## The minimum direct gaps of crystals of space group R-3m that contain phosphorus

Using HSE06@PBE calculations run in GPAW 26.7.0, the minimum direct gaps were determined for 9 crystals of space group R-3m that contain phosphorus. The results are shown below. Structural relaxation had been carried out with PBE before the properties were calculated. The mean atomic mass given in the table is not a calculated result but follows directly from the chemical formula.

```
crystal	mean atomic mass (u)	minimum direct gap (eV)
NaLiP2F12	20	9.598
BP	21	3.305
Mg2PBr	40	2.193
Li4CdP2	29	2.079
GaP	50	1.864
Ca2PF	33	1.813
K4BeP2	32	1.798
K4ZnP2	41	1.641
K4HgP2	60	1.597
```

Sorting the crystals by minimum direct gap reveals a general tendency for the mean atomic mass to be lower where the minimum direct gap is larger. The trend does not hold for every pair. For Mg2PBr the minimum direct gap is 2.193 eV, larger than the 1.798 eV of K4BeP2, but the mean atomic mass of Mg2PBr is 40 u, which is higher than the 32 u found for K4BeP2. Among all entries, the largest minimum direct gap is found for NaLiP2F12 and the smallest minimum direct gap for K4HgP2, with values of 9.598 eV and 1.597 eV respectively.